### Calculated distance to the site's neighbours and maximum gap near the Fermi level for point defects in crystals that contain phosphorus

This table holds calculated distance to the site's neighbours and maximum gap near the Fermi level for 8 point defects in crystals that contain phosphorus. The calculations used r2SCAN+D3(BJ)-ATM and were run in the unnamed code.

<table>
<tr><th>crystal</th><th>crystal structure</th><th>defect</th><th>mean distance to neighbours (Å)</th><th>max. gap near the Fermi level (eV)</th></tr>
<tr><td>Na3InP2O8</td><td>C2/m</td><td>Ge-doped, cell of 56 atoms</td><td>1.74</td><td>3.43</td></tr>
<tr><td>Mg2PN3</td><td>Cmc2_1</td><td>As-doped, cell of 36 atoms</td><td>2.16</td><td>3.20</td></tr>
<tr><td>AlGaIn2P4</td><td>Cm</td><td>12.5% Si, −2% biaxial strain in the (001) plane</td><td>2.28</td><td>1.62</td></tr>
<tr><td>CdSiP2</td><td>I-42d</td><td>10% Zn</td><td>2.41</td><td>1.58</td></tr>
<tr><td>Al5In2As4P3</td><td>R3m</td><td>Te-doped, cell of 42 atoms</td><td>2.71</td><td>1.38</td></tr>
<tr><td>GaInAsP</td><td>Cm</td><td>11.1% Si</td><td>2.48</td><td>0.91</td></tr>
<tr><td>Li3P</td><td>P6_3/mmc</td><td>12.5% Ge, +2% biaxial strain in the (0001) plane</td><td>2.70</td><td>0.69</td></tr>
<tr><td>RuPSe</td><td>P2_1/c</td><td>8.33% Te</td><td>2.53</td><td>0.23</td></tr>
</table>

The distance to the site's neighbours is largest for Te-doped Al5In2As4P3 (2.71 Å) and smallest for Ge-doped Na3InP2O8 (1.74 Å). Where the maximum gap near the Fermi level is larger, the distance to the site's neighbours is mostly smaller. An exception to this is Te-doped Al5In2As4P3. Its maximum gap near the Fermi level (1.38 eV) is larger than that of RuPSe with 8.33% Te (0.23 eV), yet its distance to the site's neighbours (2.71 Å) is larger than the 2.53 Å of RuPSe with 8.33% Te.